Change in volume per atom and distance to the site's neighbours of point defects in crystals that contain magnesium

This table collects calculated change in volume per atom and distance to the site's neighbours for 8 point defects in crystals that contain magnesium, obtained with PBEsol in Quantum ESPRESSO 7.5.

| crystal | crystal structure | defect | change in volume (%) | mean distance to neighbours (Å) |
|---|---|---|---|---|
| MgZnO2 | P3m1 | 11.1% Fe | 0.3 | 1.94 |
| MgZnCdTe3 | P6_3mc | Se-doped, cell of 36 atoms | -1.2 | 2.60 |
| Mg2Zn5O7 | R3m | La-doped, cell of 42 atoms | 3.7 | 2.26 |
| KNaMg2F6 | P4/mmm | 8.33% O | 1.0 | 2.00 |
| Mg2ScTa | Pmm2 | 25% Nb | 0.1 | 3.05 |
| MgZn4O5 | I-4m2 | 12.5% Al | 0.1 | 1.80 |
| Mg2C3 | Pnnm | 8.33% O | 1.0 | 1.96 |
| MgO | rock salt | 3.7% F | 2.1 | 2.22 |

The change in volume per atom and the distance to the site's neighbours appear unrelated across these crystals. The values of distance to the site's neighbours span from 3.05 Å for Mg2ScTa with 25% Nb down to 1.80 Å for MgZn4O5 with 12.5% Al.